Values of gap between filled and empty levels and distance to the site's neighbours obtained for selenium-doped crystals

The following table contains the gap between filled and empty levels and distance to the site's neighbours of 14 selenium-doped crystals. These values were obtained by calculation with rev-vdW-DF2, run in VASP.

```
crystal	crystal structure	defect	gap between filled and empty levels (eV)	mean distance to neighbours (Å)
MoTeS	P-6m2	Se-doped, cell of 24 atoms	0.00	2.574
WMoTe2S2	P-6m2	Se-doped, cell of 24 atoms	0.00	2.575
ZrSnS4	P2/m	Se-doped, cell of 24 atoms	0.00	2.732
SbSI	Pnma	Se-doped, cell of 24 atoms	0.00	2.788
Sb2Te3	R-3m	Se-doped, cell of 35 atoms	0.08	2.840
BiSI	Pnma	Se-doped, cell of 24 atoms	0.14	2.944
GeSb2Te4	R3m	Se-doped, cell of 28 atoms	0.19	2.839
BiSBr	Pnma	Se-doped, cell of 24 atoms	0.24	2.943
GeSb2S4	R3m	Se-doped, cell of 28 atoms	0.27	2.785
GeBi3SbTe7	P3m1	Se-doped, cell of 36 atoms	0.30	2.907
WMoTeS3	P3m1	Se-doped, cell of 24 atoms	0.54	2.555
Ge4SnTe4S	R3m	Se-doped, cell of 30 atoms	0.58	2.936
GeSnS2	Pmn2_1	Se-doped, cell of 32 atoms	0.72	2.773
ZnPS3	C2/m	Se-doped, cell of 30 atoms	1.81	2.210
```

Across these crystals, the distance to the site's neighbours varied without any evident pattern with respect to the gap between filled and empty levels. The 3 crystals that contain bismuth had a mean distance to the site's neighbours of 2.931 Å, compared with 2.692 Å for the others.